Calculated Debye temperature and bulk modulus of crystals that contain scandium

This table gives calculated values of Debye temperature and bulk modulus for 6 crystals that contain scandium. The calculations were done with MACE-MPA-0 in MACE 0.3.16.

| crystal | elastic Debye temperature (K) | bulk modulus (GPa) |
|---|---|---|
| Sc3AlInN5 (R3m) | 711 | 200 |
| ScAl4Ga2InO12 (P1) | 610 | 156 |
| Y2ScAlO6 (P-6m2) | 546 | 150 |
| ScNbP2 (Pmc2_1) | 433 | 139 |
| Sc3S2 (R-3m) | 470 | 83 |
| Y3ScO (Pm-3m) | 356 | 68 |

There is a tendency here: the higher the Debye temperature, the higher the bulk modulus. It does not hold for every pair. Not every pair follows this. The bulk modulus of Sc3S2 (83 GPa) is lower than that of ScNbP2 (139 GPa), even though Sc3S2 has a higher Debye temperature, 470 K against 433 K. The bulk modulus ranges from 68 GPa for Y3ScO up to 200 GPa for Sc3AlInN5.